Calculated minimum direct gap, mean nearest-neighbour distance and surface energy of films that contain silicon

This table lists the minimum direct gap, mean nearest-neighbour distance and surface energy of 9 films that contain silicon. All values were calculated with PBEsol in GPAW.

| crystal | crystal structure | film | minimum direct gap (eV) | mean nearest-neighbour distance (Å) | surface energy (J/m²) |
|---|---|---|---|---|---|
| Si4GeC(100) | Imm2 | 3.6 Å | 0.21 | 2.063 | 0.962 |
| MoSi3C4(11-20) | P3m1 | 6.2 Å | 0.33 | 1.842 | 2.441 |
| SiGe5C2(11-20) | P3m1 | 3.6 Å | 0.46 | 2.047 | 0.586 |
| Si7C(11-20) | P3m1 | 7.3 Å | 0.52 | 2.148 | 0.880 |
| TiSiC2(11-20) | P3m1 | 4.9 Å | 0.54 | 1.871 | 2.230 |
| Si6GeC(010) | Cm | 3.7 Å | 0.85 | 2.062 | 1.021 |
| TiSiN2O(010) | Cc | 8.7 Å | 1.78 | 1.701 | 1.588 |
| SiGeN2O(100) | P2_1 | 19.2 Å | 3.10 | 1.700 | 1.720 |
| Sc2Si2O7(110) | C2/m | 5.1 Å | 3.76 | 1.714 | 1.047 |

Si7C(11-20) has the largest mean nearest-neighbour distance in the table, at 2.148 Å. The smallest mean nearest-neighbour distance belongs to SiGeN2O(100), at 1.700 Å. As a rule, the mean nearest-neighbour distance is smaller where the surface energy is higher. This is a tendency, not a strict law.

Compare Si4GeC(100) with SiGe5C2(11-20). Although Si4GeC(100) has the higher surface energy (0.962 J/m², against 0.586 J/m²), its mean nearest-neighbour distance of 2.063 Å is larger than the 2.047 Å of SiGe5C2(11-20). Likewise, the surface energy of MoSi3C4(11-20) (2.441 J/m²) is higher than the surface energy of TiSiN2O(010) (1.588 J/m²), whereas the mean nearest-neighbour distance of MoSi3C4(11-20) (1.842 Å) is larger than that of TiSiN2O(010) (1.701 Å).